Computed values of volume per atom and band gap for crystals that contain sulfur

The table lists the volume per atom and band gap of 16 crystals that contain sulfur, calculated with r2SCAN in GPAW.

```json
[
  {"crystal": "Cd2Hg2Te2SeS (Pmm2)", "volume per atom (Å³)": 31.2, "band gap (eV)": 0.2},
  {"crystal": "RbS3Cl (R3m)", "volume per atom (Å³)": 30.9, "band gap (eV)": 1.8},
  {"crystal": "Hg5Se2S3 (Cm)", "volume per atom (Å³)": 27.6, "band gap (eV)": 0.0},
  {"crystal": "ZnHgTeS (Pmm2)", "volume per atom (Å³)": 26.9, "band gap (eV)": 0.2},
  {"crystal": "PbS2 (rutile)", "volume per atom (Å³)": 26.5, "band gap (eV)": 0.0},
  {"crystal": "Zn3CdTe2SeS (P3m1)", "volume per atom (Å³)": 26.1, "band gap (eV)": 0.3},
  {"crystal": "Mg2SeS (P3m1)", "volume per atom (Å³)": 24.4, "band gap (eV)": 3.5},
  {"crystal": "Na3TaS4 (I-43m)", "volume per atom (Å³)": 22.9, "band gap (eV)": 2.5},
  {"crystal": "Cu3SbS4 (P-43m)", "volume per atom (Å³)": 21.9, "band gap (eV)": 0.0},
  {"crystal": "VCu3Se3S (R3m)", "volume per atom (Å³)": 21.3, "band gap (eV)": 1.0},
  {"crystal": "TiCu4GeS6 (Cm)", "volume per atom (Å³)": 18.5, "band gap (eV)": 0.3},
  {"crystal": "LiAgS (half-Heusler)", "volume per atom (Å³)": 17.9, "band gap (eV)": 0.7},
  {"crystal": "V3Ag2TeS6 (P-62m)", "volume per atom (Å³)": 17.8, "band gap (eV)": 0.0},
  {"crystal": "ZrS (rock salt)", "volume per atom (Å³)": 17.8, "band gap (eV)": 0.0},
  {"crystal": "CuS (P6_3mc)", "volume per atom (Å³)": 17.4, "band gap (eV)": 0.0},
  {"crystal": "LiS (P6_3/mmc)", "volume per atom (Å³)": 16.5, "band gap (eV)": 1.4}
]
```

Among the crystals listed, the volume per atom gives no clear indication of the band gap. Although their volume per atom is almost equal, 31.2 Å³ for Cd2Hg2Te2SeS and 30.9 Å³ for RbS3Cl, the two differ clearly in band gap: 0.2 eV against 1.8 eV.